**Computed formation energy, density of states near the Fermi level and density of selected crystals of space group P4/mbm**

Calculations with PBEsol in GPAW 26.7.0 were carried out for 12 crystals of space group P4/mbm, and the resulting formation energy, density of states near the Fermi level and density are collected below. Mean atomic masses were determined from the formulae and are not outputs of the calculations.

| crystal | mean atomic mass (u) | formation energy (eV/atom) | DOS within 0.2 eV of the Fermi level (states/eV per atom) | density (g/cm³) |
|---|---|---|---|---|
| YB2C2 | 27 | -0.5063 | 0.17 | 4.504 |
| Y2MgGe2 | 69 | -0.8572 | 0.30 | 5.306 |
| SrNbO3 | 46 | -2.9491 | 0.25 | 5.903 |
| V3B2 | 35 | -0.7568 | 0.37 | 5.979 |
| SrRuO3 | 47 | -1.8665 | 0.49 | 6.602 |
| Nb3Ga2 | 84 | -0.3956 | 0.39 | 8.445 |
| Y3Au2 | 132 | -0.7437 | 1.23 | 9.011 |
| Lu2AgGe2 | 121 | -0.7019 | 0.44 | 10.141 |
| Hf3Si2 | 118 | -0.8655 | 0.71 | 11.125 |
| Lu2Pd2Pb | 154 | -0.8183 | 0.54 | 12.268 |
| Hf3Ge2 | 136 | -0.7703 | 0.68 | 12.285 |
| Ta3Ga2 | 136 | -0.2970 | 0.32 | 13.852 |

For Ta3Ga2, a density of 13.852 g/cm³ is obtained, the highest in the table. The lowest, 4.504 g/cm³, is obtained for YB2C2. The mean atomic mass and the density tend to rise together, with a higher mean atomic mass usually accompanied by a higher density. One departure from this is found for Y2MgGe2 compared with V3B2. The mean atomic mass is higher for Y2MgGe2 (69 u against 35 u), but the density is lower (5.306 g/cm³ against 5.979 g/cm³). The volume per atom is 21.742 Å³ for Y2MgGe2 and 9.690 Å³ for V3B2. This difference is why Y2MgGe2 is less dense although its atoms are heavier: density is mean atomic mass divided by volume per atom. Another exception is given by Y3Au2 and Hf3Si2. Although Y3Au2 has a higher mean atomic mass than Hf3Si2, 132 u versus 118 u, a density of 9.011 g/cm³ is computed for it, which is lower than the 11.125 g/cm³ of Hf3Si2. Despite the heavier atoms of Y3Au2, its density is lower than that of Hf3Si2. The volume per atom is larger (24.349 Å³ against 17.662 Å³), and since density is mass over volume per atom, this accounts for the difference. Averaged over the 3 crystals that contain yttrium, the density is 6.274 g/cm³. For the remaining crystals the average is 9.622 g/cm³.